**A look at net spin moment per atom and degree of spin polarisation near the Fermi level in crystals of space group R-3m**

Here are 7 crystals of space group R-3m, each with its net spin moment per atom and degree of spin polarisation near the Fermi level. The numbers come from calculations with BLYP, run in SIESTA. The geometries used here were relaxed in advance with PBEsol.

| crystal | net moment per atom (μB) | degree of spin polarisation (%) |
|---|---|---|
| TiVO4 | 0.2 | 100.0 |
| TiTaO4 | 0.2 | 91.6 |
| NiPd | 0.5 | 79.2 |
| CoAg | 0.8 | 73.6 |
| CoNi | 1.1 | 71.4 |
| NiPt | 0.5 | 65.9 |
| FeNi | 1.6 | 54.7 |

The degree of spin polarisation near the Fermi level spans a range from 54.7 % for FeNi to 100.0 % for TiVO4. Look down the table, and a pattern appears. A larger net spin moment per atom generally goes with a lower degree of spin polarisation near the Fermi level. CoAg and NiPt go against this tendency. CoAg has the larger net spin moment per atom, 0.8 μB against 0.5 μB. Yet its degree of spin polarisation near the Fermi level is higher, 73.6 % against 65.9 %. On average, the degree of spin polarisation near the Fermi level is 67.8 % for the 4 crystals that contain nickel. For the rest, it is 88.4 %.